We calculated the effective hole mass, minimum direct gap and volume per atom of 6 crystals of two elements with vdW-DF-C09 as implemented in SIESTA, and the table that follows reports the values obtained.

\begin{tabular}{lrrr}
\hline
crystal & hole mass (mₑ) & minimum direct gap (eV) & volume per atom (Å³) \\
\hline
Rb2Se3 (Cmc2\_1) & 1.264 & 0.7 & 32.147 \\
AuI (P4\_2/ncm) & 0.505 & 1.2 & 30.439 \\
ZnTe (zinc blende) & 0.183 & 1.2 & 28.963 \\
AuCl (P4\_2/ncm) & 0.802 & 1.7 & 23.489 \\
WSe2 (P6\_3/mmc) & 0.843 & 1.6 & 20.327 \\
WS2 (R3m) & 0.607 & 2.0 & 17.412 \\
\hline
\end{tabular}

Crystals with a larger volume per atom tend to have a smaller minimum direct gap, although the trend is not strict. Not all crystals follow the trend, as AuCl and WSe2 show. The volume per atom is larger for AuCl (23.489 Å³ versus 20.327 Å³), but the minimum direct gap of AuCl, 1.7 eV, is larger than that of WSe2, 1.6 eV. Within the table, Rb2Se3 has the largest volume per atom, at 32.147 Å³, while WS2 has the smallest, at 17.412 Å³.